The table below collects the net spin moment per atom and density of states near the Fermi level for 12 crystals of three elements. Every value comes from an rSCAN calculation carried out in GPAW 26.7.0. The calculations start from crystal structures that had previously been relaxed with PBEsol.

```
crystal,net moment per atom (μB),DOS within 0.2 eV of the Fermi level (states/eV per atom)
MnIrSb (half-Heusler),1.090,0.488
FeCoCu (P3m1),1.461,1.009
SrFe2Bi2 (I4/mmm),1.062,0.405
CeRu2Si2 (I4/mmm),0.097,1.022
VNiSi (half-Heusler),0.328,1.140
MnGaCo2 (Heusler),1.085,0.620
MnFe2Co (P4/mmm),1.969,0.492
VPtSi (half-Heusler),0.333,0.636
KTiSe2 (R3m),0.250,0.325
Cs2CuF6 (Fm-3m),0.111,0.594
KVSe2 (R3m),0.500,0.983
FeCoB2 (Pmn2_1),0.296,0.431
```

There is no evident connection between the net spin moment per atom and the density of states near the Fermi level of the crystals listed here. VNiSi and VPtSi have nearly the same net spin moment per atom, 0.328 μB and 0.333 μB, but clearly different densities of states near the Fermi level, 1.140 states/eV per atom and 0.636 states/eV per atom.